Below you will find refractive index and minimum optical phonon frequency of 14 crystals that contain hafnium. The numbers come from PBEsol calculations run in VASP.

```
crystal                long-wavelength refractive index  min. optical phonon at Γ (cm⁻¹)
Ba2HfTiO6 (P4/mmm)                                 2.37                          -283.45
HfSiO4 (Pmmm)                                      2.11                          -231.26
HfTiGe2O6 (I4mm)                                   2.49                          -188.95
HfSnO3 (P4mm)                                      2.53                          -116.19
HfSi2GeO8 (P-1)                                    2.05                            27.98
ZrHfSn2O8 (P-4m2)                                  2.05                            38.61
ZrHf3O8 (I-42m)                                    2.29                            69.58
HfTiO4 (P-42_1m)                                   2.48                            74.62
Hf2SN2 (Immm)                                      2.83                            93.79
HfO2 (P4_2/nmc)                                    2.27                            93.94
HfTiO4 (Pnc2)                                      2.41                           109.26
ZrHfO4 (Pnc2)                                      2.22                           112.45
Hf2SiGeO8 (I-4)                                    2.12                           139.40
HfPdSi (half-Heusler)                              4.18                           200.06
```

There is no obvious pattern connecting refractive index with minimum optical phonon frequency in the table. The highest minimum optical phonon frequency in the table belongs to HfPdSi, at 200.06 cm⁻¹, and the lowest to Ba2HfTiO6, at -283.45 cm⁻¹. Although HfSiO4 and Hf2SiGeO8 nearly match in refractive index, at 2.11 and 2.12, they are well apart in minimum optical phonon frequency, at -231.26 cm⁻¹ and 139.40 cm⁻¹.

When reading the table, treat any frequency listed as negative as imaginary. That tells us the structure would not stay in this form.